Films that contain iron, with calculated net spin moment per atom and work function

This entry recorded the net spin moment per atom and work function of 7 films that contain iron. All values were calculated at the r2SCAN+rVV10 level with VASP. Before these calculations, all structures had been relaxed using PBEsol.

```
crystal       crystal structure    film  net moment per atom (μB)  work function (eV)
FeB4(010)                  Pnnm  13.2 Å                       0.1               5.822
Fe3Pd(111)           Cu3Au type   8.5 Å                       2.3               4.924
AlFe3(111)           Cu3Au type   8.3 Å                       1.9               4.888
Fe2PdPt(100)             I4/mmm   3.8 Å                       1.9               4.727
FeRu(001)                 Fd-3m   3.7 Å                       1.7               4.692
Fe2B(101)                I4/mcm   6.4 Å                       1.6               4.228
FeNi(11-20)             WC type   6.2 Å                       1.9               4.207
```

No crystal in the table exceeded Fe3Pd(111) in net spin moment per atom, which came to 2.3 μB, and none fell below FeB4(010), at 0.1 μB. Between the work function and the net spin moment per atom, the table revealed no consistent tendency.